Mean nearest-neighbour distance and surface energy of films with (110) faces

I ran PET-OMat-S calculations in UPET 0.3.1 for 10 films with (110) faces. The table gives the resulting mean nearest-neighbour distance and surface energy for each of them.

```
crystal         crystal structure    film  mean nearest-neighbour distance (Å)  surface energy (J/m²)
RbKCl2(110)                P4/mmm  13.1 Å                               3.2196                  0.103
LaSb2(110)                   Cmce   6.6 Å                               3.0590                  0.626
AlSb(110)             zinc blende  13.2 Å                               2.6843                  0.547
InCo(110)               CsCl type   4.3 Å                               2.6747                  1.004
MnPtSb(110)          half-Heusler  11.0 Å                               2.6370                  0.986
AlPt(110)               CsCl type   6.5 Å                               2.6250                  0.945
CoNiCu(110)                  I4mm   7.1 Å                               2.4261                  2.213
Fe5Co2Ni3(110)               P2/m   6.4 Å                               2.3971                  2.463
ZrN(110)                rock salt   6.4 Å                               2.1595                  2.313
InN(110)              zinc blende   8.9 Å                               2.1450                  1.313
```

The surface energy ranges from 0.103 J/m² for RbKCl2(110) up to 2.463 J/m² for Fe5Co2Ni3(110). A higher surface energy tends to come with a smaller mean nearest-neighbour distance here, although the pattern is not strict. Among the exceptions I count InCo(110) and AlPt(110). Here the crystal with the higher surface energy, InCo(110) (1.004 J/m² against 0.945 J/m²), has the larger mean nearest-neighbour distance (2.6747 Å against 2.6250 Å). Fe5Co2Ni3(110) and InN(110) do not follow the tendency either: Fe5Co2Ni3(110) has the higher surface energy (2.463 J/m² against 1.313 J/m²), yet its mean nearest-neighbour distance is larger (2.3971 Å against 2.1450 Å). If I take only the 3 crystals that contain cobalt, the mean surface energy is 1.893 J/m². Without them it is 0.976 J/m².